Here are 9 crystals that contain aluminium, and for each one we've got the longitudinal speed of sound and maximum zone-centre phonon frequency without LO shift, computed with PET-MAD-S 1.6 using UPET 0.3.1.

```
crystal      structure  longitudinal speed of sound (km/s)  max. phonon at Γ, no LO shift (cm⁻¹)
Nb6AlPb           Pm-3                               4.944                                280.38
AlAg6Bi           Pmm2                               3.323                                201.17
TiAl6W          P4/mmm                               6.688                                381.78
AlGa5As2P4        P3m1                               5.620                                466.89
ScAl2GaN4          R3m                               9.477                                791.28
InAlN2            P3m1                               7.182                                782.91
AlRh7            Fm-3m                               6.042                                275.61
Zr10AlGaSb6      P-31m                               4.885                                347.99
YAlGa2N4           R3m                               7.709                                720.47
```

Roughly speaking, crystals with a higher longitudinal speed of sound tend to have a higher maximum zone-centre phonon frequency without LO shift too. It doesn't hold for AlRh7 compared with Zr10AlGaSb6. Its longitudinal speed of sound is higher (6.042 km/s against 4.885 km/s), yet its maximum zone-centre phonon frequency without LO shift, at 275.61 cm⁻¹, is lower than that of Zr10AlGaSb6, at 347.99 cm⁻¹. The highest longitudinal speed of sound in the table belongs to ScAl2GaN4, at 9.477 km/s, and the lowest to AlAg6Bi, at 3.323 km/s. Take the 3 crystals that contain nitrogen: mean longitudinal speed of sound 8.123 km/s. The others: mean longitudinal speed of sound 5.250 km/s.